# Table of net spin moment per atom and layer spacing, sheets that contain arsenic

Calculated values of net spin moment per atom and layer spacing for 6 sheets that contain arsenic follow. Method: rev-vdW-DF2. Program: VASP.

| crystal | form | net moment per atom (μB) | layer spacing (Å) |
|---|---|---|---|
| Fe2AsI | 4 layers | 1.15 | 6.141 |
| CrAsSe4 | 2 layers | 0.31 | 5.742 |
| Mn2As3P2Cl3 | 2 layers | 0.86 | 5.430 |
| CrAsBr | 2 layers | 0.67 | 5.754 |
| Fe2AsCl | 3 layers | 1.15 | 6.033 |
| CoAs2PCl2 | 2 layers | 0.17 | 6.641 |

The net spin moment per atom and the layer spacing show no consistent connection here.